**Worked example: outward shift of the neighbours, density of states near the Fermi level and defect formation energy of point defects in crystals that contain tellurium**

Here the outward shift of the neighbours, density of states near the Fermi level and defect formation energy of 10 point defects in crystals that contain tellurium are shown. Each value was calculated in VASP, with rev-vdW-DF2 as the method.

| crystal | crystal structure | defect | mean outward shift of neighbours (Å) | DOS within 0.4 eV of the Fermi level (states/eV per atom) | defect formation energy (eV) |
|---|---|---|---|---|---|
| ZrHfTe2Se2 | P-3m1 | Zr-on-Hf antisite, cell of 24 atoms | 0.02 | 0.273 | -0.214 |
| Sn2TeSe2S | Pm | Sn vacancy (next to 1 S, 3 Se and 2 Te), cell of 23 atoms | -0.15 | 0.300 | 2.057 |
| Hf4TeSe7 | P3m1 | Se vacancy (site 7 of 7), cell of 35 atoms | 0.33 | 0.329 | 3.687 |
| NbMoTe4 | P-6m2 | Nb vacancy, cell of 23 atoms | 0.00 | 0.352 | 2.510 |
| ZrPbTe3 | R3m | Zr vacancy, cell of 34 atoms | -0.02 | 0.366 | 3.539 |
| PtGeSb2Te5 | P3m1 | Ge vacancy, cell of 35 atoms | -0.04 | 0.500 | -0.424 |
| TiMoTe2S2 | P-6m2 | Te-on-Ti antisite, cell of 24 atoms | 0.18 | 0.503 | 4.454 |
| PtTe | R-3m | Pt-on-Te antisite, cell of 28 atoms | -0.23 | 0.508 | 1.504 |
| TiMoTe2Se2 | P3m1 | Se-on-Mo antisite, cell of 24 atoms | 0.18 | 0.623 | 3.858 |
| FeTe | P4/nmm | Te vacancy, cell of 31 atoms | 0.01 | 0.792 | 2.365 |

In general, the outward shift of the neighbours tends to be larger where the defect formation energy is higher. This is a tendency, not a strict rule. An exception to this tendency is formed by the Zr vacancy in ZrPbTe3 and the Zr-on-Hf antisite in ZrHfTe2Se2. The defect formation energy of the Zr vacancy in ZrPbTe3 is higher (3.539 eV against -0.214 eV), yet its outward shift of the neighbours (-0.02 Å) is smaller than that of the Zr-on-Hf antisite in ZrHfTe2Se2 (0.02 Å). For the Se vacancy in Hf4TeSe7, the outward shift of the neighbours is largest in the table, at 0.33 Å. For the Pt-on-Te antisite in PtTe, it is smallest, at -0.23 Å.

All defects considered here are neutral. Their energies refer to atoms exchanged with the pure elements.